## Crystals of space group Pmmn: band gaps

For 6 crystals of space group Pmmn the table gives band gaps. The numbers were calculated with PBEsol, run in the unnamed plane-wave code. No calculation is needed for the mean atomic mass, since the formula fixes it. The band gaps here come from PBEsol, which usually puts them below the measured values.

| crystal | mean atomic mass (u) | band gap (eV) |
|---|---|---|
| AlOCl | 26 | 5.66 |
| CrOCl | 34 | 0.59 |
| CrOBr | 49 | 0.38 |
| AlNi3 | 51 | 0.00 |
| RuB2 | 41 | 0.00 |
| Cu3Ge | 66 | 0.00 |

Mean atomic mass and band gap roughly move against each other: where the mean atomic mass is higher, the band gap is mostly smaller. Take CrOBr and RuB2: the mean atomic mass is higher for CrOBr (49 u against 41 u), but the band gap is larger (0.38 eV against 0.00 eV). Split the table: the 3 crystals that contain oxygen average 2.21 eV in band gap, the remaining ones 0.00 eV.